## Computed values: maximum gap near the Fermi level and maximum atomic spin moment of fluorine vacancies in crystals that contain fluorine

Here we look at 8 fluorine vacancies in crystals that contain fluorine. For each one, the table gives the maximum gap near the Fermi level and maximum atomic spin moment as calculated with PBE using CP2K. These calculations start from structures that had already been relaxed with PBEsol.

```
crystal    crystal structure                                                                defect  max. gap near the Fermi level (eV)  max. spin moment of an atom (μB)
VF2                   rutile  F vacancy, +0.5% biaxial strain in the (001) plane, cell of 23 atoms                                 0.4                               3.4
Mg3NiF8                 P2/m                             F vacancy (site 3 of 4), cell of 23 atoms                                 0.9                               1.4
Li2MnF4                 Cmmm                             F vacancy (4-fold site), cell of 27 atoms                                 1.0                               4.9
Mg3FeF8                 Cmmm                             F vacancy (site 1 of 3), cell of 23 atoms                                 1.1                               3.8
Pb2BrClF2               P4mm                                           F vacancy, cell of 23 atoms                                 2.1                               0.3
Tl2SiF6                Fm-3m                                           F vacancy, cell of 35 atoms                                 3.5                               0.5
BaBrF                 P4/nmm                                           F vacancy, cell of 23 atoms                                 3.7                               0.3
CaF2                    Pnma                             F vacancy (3-fold site), cell of 23 atoms                                 5.4                               0.3
```

One trend stands out: when the maximum gap near the Fermi level is larger, the maximum atomic spin moment is in most cases smaller. Not every pair follows it. Compare the F vacancy in Li2MnF4 and the F vacancy in VF2: the maximum gap near the Fermi level of the F vacancy in Li2MnF4 is 1.0 eV, that of the F vacancy in VF2 is 0.4 eV, but for the maximum atomic spin moment we find 4.9 μB for the F vacancy in Li2MnF4 and 3.4 μB for the F vacancy in VF2, so the maximum atomic spin moment of the F vacancy in Li2MnF4 is larger. Another counterexample comes from the F vacancy in Mg3FeF8 and the F vacancy in Mg3NiF8. If you look at the maximum gap near the Fermi level, the F vacancy in Mg3FeF8 has the larger value (1.1 eV against 0.9 eV). Now look at the maximum atomic spin moment. Here the F vacancy in Mg3FeF8 has 3.8 μB and the F vacancy in Mg3NiF8 has 1.4 μB, so the maximum atomic spin moment of the F vacancy in Mg3FeF8 is larger than that of the F vacancy in Mg3NiF8.